**Table of Poisson's ratio and elastic constant C11 for crystals that contain niobium**

The following values of Poisson's ratio and elastic constant C11 were obtained from HSE06 calculations in the unnamed code for 9 crystals that contain niobium.

```json
[
  {"crystal": "NbAu3 (P4/mmm)", "Poisson's ratio": 0.37, "C11 (GPa)": 224.34},
  {"crystal": "Ta2NbSiC4 (P3m1)", "Poisson's ratio": 0.32, "C11 (GPa)": 367.94},
  {"crystal": "NbMoSi (P-62m)", "Poisson's ratio": 0.27, "C11 (GPa)": 412.74},
  {"crystal": "Nb6CoRh (Pm-3)", "Poisson's ratio": 0.31, "C11 (GPa)": 427.43},
  {"crystal": "NbV3C4 (Pm-3m)", "Poisson's ratio": 0.20, "C11 (GPa)": 712.37},
  {"crystal": "NbCu6Mo (P4/mmm)", "Poisson's ratio": 0.36, "C11 (GPa)": 288.91},
  {"crystal": "NbPt2 (I4/mmm)", "Poisson's ratio": 0.35, "C11 (GPa)": 323.26},
  {"crystal": "Ti7NbC4 (R3m)", "Poisson's ratio": 0.30, "C11 (GPa)": 295.82},
  {"crystal": "Nb2Al3Pt (P6_3/mmc)", "Poisson's ratio": 0.24, "C11 (GPa)": 320.84}
]
```

The highest Poisson's ratio in the table belongs to NbAu3, at 0.37, and the lowest to NbV3C4, at 0.20. On the whole, a higher Poisson's ratio goes together with a lower elastic constant C11 in this table. The tendency does not hold for every pair. For Nb6CoRh, the Poisson's ratio is higher than for Nb2Al3Pt (0.31 and 0.24), but the elastic constant C11 is higher (427.43 GPa and 320.84 GPa).